### A table of crystals with the zinc-blende structure with their mean nearest-neighbour distance and transverse speed of sound

In this exercise we look at 9 crystals with the zinc-blende structure. For each one, the mean nearest-neighbour distance and transverse speed of sound were calculated with PET-MAD-S 1.6, using UPET.

| crystal | mean nearest-neighbour distance (Å) | transverse speed of sound (km/s) |
|---|---|---|
| BN | 1.56 | 10.243 |
| TiC | 2.04 | 3.399 |
| TaC | 2.09 | 2.636 |
| NbC | 2.09 | 3.294 |
| ScN | 2.11 | 3.718 |
| YN | 2.28 | 2.858 |
| MgS | 2.45 | 3.167 |
| CuI | 2.60 | 1.648 |
| AlSb | 2.68 | 2.514 |

Now compare mean nearest-neighbour distance with transverse speed of sound. On the whole, the crystals with a larger mean nearest-neighbour distance are the ones whose transverse speed of sound is lower. Compare MgS and TaC. MgS has the larger mean nearest-neighbour distance, 2.45 Å against 2.09 Å. But its transverse speed of sound, 3.167 km/s, is higher than the 2.636 km/s of TaC. Reading down the mean nearest-neighbour distance column, AlSb has the largest value at 2.68 Å, and BN has the smallest at 1.56 Å.